## Screening of crystals that contain fluorine by band gap and mean nearest-neighbour distance

For this screening we calculated the band gap and mean nearest-neighbour distance of 8 crystals that contain fluorine using PBE as implemented in GPAW, and the results are collected in the table.

| crystal | band gap (eV) | mean nearest-neighbour distance (Å) |
|---|---|---|
| CsNaF3 (cubic perovskite) | 0.00 | 2.4774 |
| InBTeF4 (F-43m) | 0.00 | 1.9252 |
| AgGeF6 (P-1) | 0.00 | 1.8717 |
| ZnCo3F8 (P2/m) | 0.54 | 2.0363 |
| AlFeF5 (Immm) | 0.59 | 1.8456 |
| Cs2CdF4 (I4/mmm) | 4.04 | 2.4757 |
| YScF6 (P-3m1) | 5.77 | 2.1680 |
| SrCa2F6 (Immm) | 6.96 | 2.4071 |

CsNaF3 and Cs2CdF4 have nearly the same mean nearest-neighbour distance (2.4774 Å and 2.4757 Å), but their values of band gap differ clearly: 0.00 eV against 4.04 eV. Across this set, knowing the mean nearest-neighbour distance of a crystal says little about its band gap.